# Elemental crystals: Poisson's ratio, elastic constant C12 and Debye temperature

Table entries give the Poisson's ratio, elastic constant C12 and Debye temperature for 10 elemental crystals. These values come from SevenNet-0 calculations carried out in SevenNet.

```
crystal	Poisson's ratio	C12 (GPa)	elastic Debye temperature (K)
Fe (fcc)	0.002	30.0	365.37
Ni (fcc)	0.335	191.7	459.06
Si (diamond)	0.278	69.8	573.86
Al (hcp)	0.369	64.9	375.80
Mn (fcc)	0.417	241.3	351.53
Fe (hcp)	0.322	163.6	425.79
Ir (fcc)	0.404	289.0	237.31
Pt (fcc)	0.412	236.8	203.66
Cu (fcc)	0.378	126.6	303.62
Ru (fcc)	0.476	262.1	148.24
```

Crystals with a higher elastic constant C12 tend to have a higher Poisson's ratio as well. The tendency does not hold for Ni and Cu: Ni has the higher elastic constant C12, 191.7 GPa against 126.6 GPa, but a lower Poisson's ratio, 0.335 against 0.378. The elastic constant C12 ranges from 30.0 GPa for Fe (fcc) to 289.0 GPa for Ir.